The table below lists the substitution energy and density of states near the Fermi level of 8 point defects in crystals that contain titanium, all calculated with rev-vdW-DF2 in Quantum ESPRESSO.

| crystal | crystal structure | defect | substitution energy (eV) | DOS within 0.4 eV of the Fermi level (states/eV per atom) |
|---|---|---|---|---|
| TiMoSe2S2 | P3m1 | P-doped, cell of 24 atoms | 1.7 | 0.31 |
| TiMoTe2S2 | P3m1 | In-doped, cell of 24 atoms | 3.0 | 0.37 |
| HfTiSe4 | P-3m1 | Bi-doped, cell of 24 atoms | 4.4 | 0.40 |
| HfTiTe2Se2 | Pm | Sb-doped, cell of 24 atoms | 1.1 | 0.40 |
| TiWTe4 | P-6m2 | Br-doped, cell of 24 atoms | 0.1 | 0.44 |
| TiMoTe3Se | P3m1 | P-doped, cell of 24 atoms | 1.0 | 0.50 |
| TiTe2 | CdI2 type | Cl-doped, cell of 27 atoms | -1.2 | 0.58 |
| TiTeSe | P-6m2 | Sb-doped, cell of 24 atoms | 1.0 | 0.72 |

A higher density of states near the Fermi level tended to go with a lower substitution energy in this set. Against this tendency, Bi-doped HfTiSe4 had a higher density of states near the Fermi level than P-doped TiMoSe2S2 (0.40 states/eV per atom against 0.31 states/eV per atom) but a substitution energy that was higher (4.4 eV against 1.7 eV). The defects were neutral, and their energies referred to atoms exchanged with the pure elements.